A table of films with (010) faces with their work function and density of states near the Fermi level

Below are 9 films with (010) faces. Their work function and density of states near the Fermi level come from PBEsol calculations carried out in PySCF 2.15.1. The structures used here had first been relaxed with PBE.

```
crystal           crystal structure                     film  work function (eV)  DOS within 0.2 eV of the Fermi level (states/eV per atom)
BaSb2(010)                     C2/m                    7.7 Å               3.338                                                       0.56
Bi3Sb(010)                       Cm                    6.8 Å               4.076                                                       0.27
Cu2Au2Sn3Pb(010)                  –  11 Å, Pb at the surface               4.130                                                       0.54
CuAuSn2(010)                      –  11 Å, Sn at the surface               4.444                                                       0.53
W3Si4Ge2(010)                  Fmm2                    6.9 Å               4.482                                                       0.69
WMoSi4(010)                    Cmmm                   11.8 Å               4.596                                                       0.42
NbW(010)                       Cmmm                   20.5 Å               4.885                                                       0.76
RuReW2(010)                       –   9 Å, Ru at the surface               5.201                                                       1.29
ReW(010)                          –   9 Å, Re at the surface               5.229                                                       1.07
```

Among these crystals, BaSb2(010) has the smallest work function, 3.338 eV, while that of ReW(010) is largest, 5.229 eV. The work function and the density of states near the Fermi level tend to rise together: a larger work function usually means a higher density of states near the Fermi level. The tendency does not hold for WMoSi4(010) and BaSb2(010). Although WMoSi4(010) has the larger work function, 4.596 eV compared with 3.338 eV, its density of states near the Fermi level of 0.42 states/eV per atom is lower than the 0.56 states/eV per atom of BaSb2(010).